**Crystals of four elements and their calculated density, mean nearest-neighbour distance and formation energy**

Listed below are the density, mean nearest-neighbour distance and formation energy of 8 crystals of four elements. The numbers come from calculations with PBEsol as the method and the unnamed code as the code.

| crystal | density (g/cm³) | mean nearest-neighbour distance (Å) | formation energy (eV/atom) |
|---|---|---|---|
| SrCaPt3O8 (R3m) | 7.90 | 2.0712 | -1.4251 |
| NaLiBi2O6 (R32) | 7.11 | 2.0809 | -1.1745 |
| ZrHf3W2N6 (R3) | 13.41 | 2.2165 | -1.1164 |
| ReMoTe2S2 (Imm2) | 7.81 | 2.4815 | -0.5390 |
| Zn3Cd3SeS5 (Pmm2) | 5.87 | 2.5512 | -0.5121 |
| ZrTa2NbSi8 (Amm2) | 7.07 | 2.5183 | -0.4884 |
| Zn2CdHg3Te6 (P1) | 6.96 | 2.6907 | -0.2642 |
| ZnAu2SnSe4 (Ama2) | 7.22 | 2.4862 | -0.1654 |

Crystals with a higher density tend to have a smaller mean nearest-neighbour distance. The tendency does not hold for ReMoTe2S2 compared with NaLiBi2O6. With 7.81 g/cm³ its density is higher than the 7.11 g/cm³ of NaLiBi2O6, while its mean nearest-neighbour distance of 2.4815 Å is larger than 2.0809 Å.